For 11 crystals of space group P-6m2, the formation energy, density and mean nearest-neighbour distance were calculated with LDA, using VASP. The results are gathered in the table below. The mean atomic mass in the table is not a result of the calculations. It follows directly from the formula.

```
crystal,formation energy (eV/atom),mean atomic mass (u),density (g/cm³),mean nearest-neighbour distance (Å)
NaVSeS,-1.075,46.2,4.604,2.4959
MgCuO2,-1.901,30.0,4.770,1.9894
ScTi6V,0.097,47.9,4.896,2.8007
LuZn3As2P,-0.281,78.8,5.497,2.3616
VMoTe2S2,-0.630,77.7,6.681,2.5198
WMoS2O2,-1.529,62.7,7.447,2.2129
Eu4InAg3As4,-0.759,112.2,8.424,2.7694
WMoSe4,-0.666,99.3,8.432,2.5120
TiMo3N4,-1.132,49.0,8.491,2.1197
W2TeS3,-0.726,98.6,8.725,2.4740
InCu6Sn,-0.014,76.9,9.590,2.5650
```

- Of all the crystals listed, ScTi6V has the highest formation energy, at 0.097 eV/atom. The lowest formation energy belongs to MgCuO2, at −1.901 eV/atom.
- There is a tendency in the table for the formation energy to be higher where the mean nearest-neighbour distance is larger.
- An exception is Eu4InAg3As4. Its mean nearest-neighbour distance (2.7694 Å) is larger than that of LuZn3As2P (2.3616 Å), while its formation energy (−0.759 eV/atom) is lower than that of LuZn3As2P (−0.281 eV/atom).
- ScTi6V and Eu4InAg3As4 have nearly the same mean nearest-neighbour distance (2.8007 Å and 2.7694 Å), but clearly different formation energies: 0.097 eV/atom and −0.759 eV/atom.

These results do not establish that each crystal can be made. A few of them exist only as entries on paper.